This exercise uses calculated data for 13 crystals of space group Pmc2_1. The table gives band gaps, obtained with rVV10 in the unnamed plane-wave code. The calculations do not produce the mean atomic mass. That value is fixed by the composition of each crystal.

\begin{tabular}{lrr}
\hline
crystal & band gap (eV) & mean atomic mass (u) \\
\hline
TiSnSe4 & 0.000 & 80.41 \\
ZnSnSeS & 0.000 & 73.78 \\
GeSnSeS & 0.552 & 75.59 \\
GePbSe2 & 0.637 & 109.44 \\
Pb2SO & 0.781 & 115.61 \\
Ge2TeS & 0.865 & 76.23 \\
GeSnS2 & 1.025 & 63.86 \\
Ge2SeS & 1.099 & 64.07 \\
SrPbO2 & 1.128 & 81.70 \\
AlInP2 & 1.413 & 50.94 \\
WMoO6 & 1.457 & 46.97 \\
H4SeCN2 & 2.630 & 15.38 \\
H4CSN2 & 3.125 & 9.51 \\
\hline
\end{tabular}

Split the table into two groups. The 4 crystals that contain tin have a mean band gap of 0.394 eV. The others have a mean of 1.459 eV. There is a general trend between the band gap and the mean atomic mass. It is not strict, but a larger band gap mostly means a lower mean atomic mass. SrPbO2 and ZnSnSeS run against this tendency. Although SrPbO2 has the larger band gap (1.128 eV, compared with 0.000 eV for ZnSnSeS), its mean atomic mass of 81.70 u is higher than the 73.78 u of ZnSnSeS.